With HSEsol in VASP, the band gaps were calculated for 12 crystals of three elements. The table collects the results. These calculations start from structures that had already been relaxed with PBE+D3(BJ). Mean atomic masses are derived from the formulas and do not come from the calculations.

```
crystal,structure,mean atomic mass (u),band gap (eV)
Sn3Se5S,P3m1,87,1.051
Al2CO,P-4m2,20,1.931
Sn2SeS3,Cm,69,1.666
W2TeSe3,P2_1/m,122,1.127
ScGaS3,P3m1,42,2.270
AlBiS3,P3m1,66,2.153
Bi3SbS6,R3m,94,0.840
HfBrN,R-3m,91,2.718
Bi2Te2Se,R-3m,150,0.321
HfVTe4,P2/m,123,0.000
Bi3SbTe6,Pm,151,0.421
Hf2SeS3,P3m1,89,1.138
```

The largest band gap in the table belongs to HfBrN, at 2.718 eV, and the smallest to HfVTe4, at 0.000 eV. Across the table, a smaller band gap is mostly found in crystals whose mean atomic mass is higher. One exception is HfBrN: its mean atomic mass is higher than that of Al2CO (91 u against 20 u), yet its band gap is larger, at 2.718 eV against 1.931 eV. The 4 crystals that contain tellurium have a mean band gap of 0.467 eV. For the others, the mean is 1.721 eV.